Formation energies for crystals of space group Pmm2

Using PBEsol as implemented in SIESTA 5.4.2, the formation energies were calculated for 12 crystals of space group Pmm2. The results are shown below. Keep in mind that the mean atomic mass needs no calculation of this kind, since the formula alone fixes it.

| crystal | mean atomic mass (u) | formation energy (eV/atom) |
|---|---|---|
| Ge3SnPb4 | 146 | 0.2370 |
| InAu2Pd3Sn2 | 133 | -0.2729 |
| Ta3Nb3Sn2 | 132 | -0.1317 |
| AlGaInSb3 | 96 | -0.1008 |
| TaZn2SbAs4 | 92 | 0.1410 |
| TaNbCN | 75 | -1.0528 |
| ZrTiPb2O6 | 65 | -2.6248 |
| ZrHf3O8 | 63 | -3.6674 |
| WSnO5 | 55 | -1.7261 |
| Zr2TiNbSi4 | 54 | -0.5934 |
| LaCoSO2 | 52 | -1.9749 |
| Ca2TiNbO6 | 32 | -3.1465 |

- As a rule, the formation energy and the mean atomic mass rise together here, although the rule need not hold for every pair.
- Check TaZn2SbAs4 and InAu2Pd3Sn2 for yourself. TaZn2SbAs4 has the higher formation energy (0.1410 eV/atom, against -0.2729 eV/atom for InAu2Pd3Sn2), yet its mean atomic mass (92 u) is lower than that of InAu2Pd3Sn2 (133 u).
- Likewise, Zr2TiNbSi4 and ZrTiPb2O6 do not follow the tendency. For Zr2TiNbSi4 we find a formation energy of -0.5934 eV/atom and a mean atomic mass of 54 u, for ZrTiPb2O6 a formation energy of -2.6248 eV/atom and a mean atomic mass of 65 u. So Zr2TiNbSi4 has the higher formation energy, while its mean atomic mass is lower.
- In this set, no crystal has a formation energy above that of Ge3SnPb4 (0.2370 eV/atom), and none has one below that of ZrHf3O8 (-3.6674 eV/atom).